I calculated the band gap, density and mean nearest-neighbour distance of 12 crystals that contain yttrium with PBEsol. The program used was VASP. The results are collected in the table. The mean atomic mass follows from the formula alone. No calculation was needed for it.

| crystal | structure | band gap (eV) | density (g/cm³) | mean nearest-neighbour distance (Å) | mean atomic mass (u) |
|---|---|---|---|---|---|
| LaY5Al2O12 | Cm | 4.3 | 5.21 | 1.994 | 41.5 |
| La3YO6 | Pm | 3.8 | 6.53 | 2.330 | 60.2 |
| GdYO3 | P3m1 | 3.3 | 7.20 | 2.278 | 58.8 |
| Y2Tl2S3O | Pm | 1.2 | 6.14 | 2.595 | 87.3 |
| Y3AlInN5 | Imm2 | 0.8 | 6.13 | 2.280 | 47.9 |
| Y2Sc4GaInN8 | Pm | 0.6 | 5.70 | 2.247 | 40.9 |
| Y3Sc2GaN6 | P3m1 | 0.2 | 5.68 | 2.300 | 42.5 |
| LaYRh2As2 | Imm2 | 0.0 | 7.90 | 2.631 | 97.2 |
| Y5Si3 | P6_3/mcm | 0.0 | 4.60 | 2.920 | 66.1 |
| YNiIr | Pma2 | 0.0 | 11.65 | 2.676 | 113.3 |
| YBi | rock salt | 0.0 | 8.16 | 3.118 | 148.9 |
| YAlInAs3 | I4mm | 0.0 | 5.78 | 2.691 | 75.9 |

When the mean nearest-neighbour distance is larger, the mean atomic mass is usually higher too. One exception can be seen when Y5Si3 is compared with LaYRh2As2. Y5Si3 has the larger mean nearest-neighbour distance, 2.920 Å against 2.631 Å. But its mean atomic mass is lower, 66.1 u against 97.2 u. Another case is Y3Sc2GaN6 compared with GdYO3. Here Y3Sc2GaN6 has 2.300 Å for the mean nearest-neighbour distance and GdYO3 has 2.278 Å. For the mean atomic mass, the value of Y3Sc2GaN6 is 42.5 u and that of GdYO3 is 58.8 u. This means that Y3Sc2GaN6 has the larger mean nearest-neighbour distance but a lower mean atomic mass.